The table lists the estimated Vickers hardness, density and Debye temperature of 6 crystals that contain antimony, as calculated with r2SCAN in VASP.

| crystal | estimated Vickers hardness (GPa) | density (g/cm³) | elastic Debye temperature (K) |
|---|---|---|---|
| Al4SbAsP2 (P-42m) | 6.7 | 3.289 | 425.3 |
| AlGaSbAs (Pm) | 5.8 | 4.686 | 319.0 |
| GaAlSb2 (R3m) | 4.9 | 4.833 | 278.8 |
| In3SbP2 (P3m1) | 4.3 | 5.085 | 256.1 |
| In4SbAsP2 (P-42m) | 4.4 | 5.203 | 256.4 |
| In3Sb2As (Imm2) | 3.6 | 5.580 | 215.2 |

Where the Debye temperature is higher, the density is, as a rule, lower. This tendency is not followed by In4SbAsP2 and In3SbP2. Although In4SbAsP2 has the higher Debye temperature (256.4 K against 256.1 K), its density is higher (5.203 g/cm³ against 5.085 g/cm³). When the 3 crystals that contain indium are taken separately, their mean density is 5.289 g/cm³, against 4.269 g/cm³ for all others. Among the crystals listed, In3Sb2As has the highest density, at 5.580 g/cm³, and Al4SbAsP2 the lowest, at 3.289 g/cm³.